For 9 crystals that contain rhenium, the formation energy, density, mean nearest-neighbour distance and maximum atomic spin moment listed here were calculated with PBEsol, using Quantum ESPRESSO.

| crystal | structure | formation energy (eV/atom) | density (g/cm³) | mean nearest-neighbour distance (Å) | max. spin moment of an atom (μB) |
|---|---|---|---|---|---|
| Li4ReO4 | I4/m | -1.79 | 5.3 | 1.8917 | 0.05 |
| SrCaScReO6 | F-43m | -2.72 | 6.1 | 2.1144 | 0.27 |
| Sr2TiReO6 | Fm-3m | -2.73 | 7.0 | 2.1146 | 0.10 |
| Ba2ZnReO6 | Fm-3m | -2.25 | 7.9 | 2.1294 | 0.38 |
| Ba2TiReO6 | Fm-3m | -2.69 | 8.0 | 2.1500 | 0.16 |
| InAgPdRe | F-43m | 0.52 | 12.9 | 2.7791 | 1.58 |
| GaCoRe2 | Heusler | 0.28 | 15.8 | 2.5739 | 0.99 |
| RuRe | CsCl type | 0.58 | 16.8 | 2.6437 | 0.24 |
| Co3Pt2Re3 | P-6m2 | -0.01 | 17.8 | 2.5794 | 0.98 |

Across the table, the maximum atomic spin moment is largest for InAgPdRe (1.58 μB) and smallest for Li4ReO4 (0.05 μB). Where the mean nearest-neighbour distance is larger, the maximum atomic spin moment is usually larger too. Against this tendency, Ba2TiReO6 has a larger mean nearest-neighbour distance than SrCaScReO6 (2.1500 Å against 2.1144 Å) but a smaller maximum atomic spin moment (0.16 μB against 0.27 μB). In the comparison of RuRe with Ba2ZnReO6, the tendency is also broken. Here RuRe shows the larger mean nearest-neighbour distance, 2.6437 Å as opposed to 2.1294 Å, but a maximum atomic spin moment of 0.24 μB that is smaller than the 0.38 μB of Ba2ZnReO6. Averaged over the 5 crystals that contain oxygen, the maximum atomic spin moment comes to 0.19 μB, while the others average 0.95 μB. As with any calculations of this type, they do not establish that all of these crystals can be made, and some exist only on paper.